The elastic constant C44, maximum zone-centre phonon frequency without LO shift, mean nearest-neighbour distance and Poisson's ratio of crystals that contain iron

For 11 crystals that contain iron, the elastic constant C44, maximum zone-centre phonon frequency without LO shift, mean nearest-neighbour distance and Poisson's ratio were calculated with MACE-MPA-0 using MACE 0.3.16, and the results are collected in the table below.

```
crystal      structure  C44 (GPa)  max. phonon at Γ, no LO shift (cm⁻¹)  mean nearest-neighbour distance (Å)  Poisson's ratio
Cr3FeO6             R3       86.7                                   574                                 2.00             0.26
La3Al2FeO9      P4/mmm      119.0                                   655                                 2.07             0.25
FeRuBi2O6           R3       45.6                                   394                                 2.11             0.33
VAlFe2         Heusler      146.3                                   375                                 2.48             0.25
MnFe2Ni9         P-3m1       88.2                                   285                                 2.50             0.29
Fe6NiPt         P4/mmm      122.1                                   258                                 2.51             0.36
MnFeNi5Pd       P4/mmm      123.3                                   258                                 2.51             0.28
MgGa6Fe6        P6/mmm       47.5                                   276                                 2.54             0.27
Fe3Mo3Sn2         R-3m       27.3                                   240                                 2.62             0.43
Fe3Pt       Cu3Au type       90.8                                   211                                 2.65             0.37
FeAuPd6         P4/mmm       82.1                                   204                                 2.74             0.34
```

On the whole, the maximum zone-centre phonon frequency without LO shift is lower where the Poisson's ratio is higher. The tendency does not hold for FeRuBi2O6 and MgGa6Fe6. The Poisson's ratio is 0.33 for FeRuBi2O6 and 0.27 for MgGa6Fe6, but the maximum zone-centre phonon frequency without LO shift of FeRuBi2O6, 394 cm⁻¹, is higher than the 276 cm⁻¹ of MgGa6Fe6.